Listed here are 11 films that contain tellurium together with their ionisation energy, band gap and electron affinity, which were obtained from PBE0@PBE calculations in GPAW. For every crystal, the structure entering these calculations had first been relaxed with PBEsol.

```json
[
  {"crystal": "Zn2Cd2TeSe3(010)", "crystal structure": "Cm", "film": "8.4 Å", "ionisation energy (eV)": 6.5, "band gap (eV)": 3.1, "electron affinity (eV)": 3.3},
  {"crystal": "Cd2TeSe(11-20)", "crystal structure": "P3m1", "film": "8.9 Å", "ionisation energy (eV)": 6.4, "band gap (eV)": 2.9, "electron affinity (eV)": 3.5},
  {"crystal": "MgCdTe2(110)", "crystal structure": "I-42d", "film": "11.4 Å", "ionisation energy (eV)": 6.4, "band gap (eV)": 3.3, "electron affinity (eV)": 3.1},
  {"crystal": "Mg2ZnHg2Te5(010)", "crystal structure": "Cm", "film": "4.5 Å", "ionisation energy (eV)": 6.3, "band gap (eV)": 3.4, "electron affinity (eV)": 2.9},
  {"crystal": "Zn4TeS3(11-20)", "crystal structure": "P3m1", "film": "9.8 Å", "ionisation energy (eV)": 6.2, "band gap (eV)": 3.3, "electron affinity (eV)": 2.9},
  {"crystal": "ZnTe(110)", "crystal structure": "zinc blende", "film": "17.3 Å", "ionisation energy (eV)": 6.0, "band gap (eV)": 3.2, "electron affinity (eV)": 2.8},
  {"crystal": "Cd4HgTe5(100)", "crystal structure": "I-4", "film": "15.4 Å", "ionisation energy (eV)": 5.9, "band gap (eV)": 2.1, "electron affinity (eV)": 3.8},
  {"crystal": "TlBiTeSe(11-20)", "crystal structure": "R3m", "film": "4.4 Å", "ionisation energy (eV)": 5.4, "band gap (eV)": 2.5, "electron affinity (eV)": 3.0},
  {"crystal": "BaHfTe3(100)", "crystal structure": "Pnma", "film": "4.0 Å", "ionisation energy (eV)": 5.4, "band gap (eV)": 1.9, "electron affinity (eV)": 3.5},
  {"crystal": "GeTe(11-20)", "crystal structure": "–", "film": "10 Å, Ge at the surface", "ionisation energy (eV)": 5.2, "band gap (eV)": 1.5, "electron affinity (eV)": 3.7},
  {"crystal": "Pb3Te2Se(110)", "crystal structure": "I4/mmm", "film": "12.7 Å", "ionisation energy (eV)": 5.1, "band gap (eV)": 1.9, "electron affinity (eV)": 3.1}
]
```

Moving to entries with a larger band gap, one usually finds that the electron affinity is smaller. Compared with Pb3Te2Se(110), Cd2TeSe(11-20) has a larger band gap (2.9 eV vs. 1.9 eV) and still a larger electron affinity (3.5 eV vs. 3.1 eV), contrary to the trend. On average, crystals that contain zinc (4 of them) show an electron affinity of 3.0 eV, and the others one of 3.4 eV. The smallest electron affinity is found for ZnTe(110) (2.8 eV), the largest electron affinity for Cd4HgTe5(100) (3.8 eV).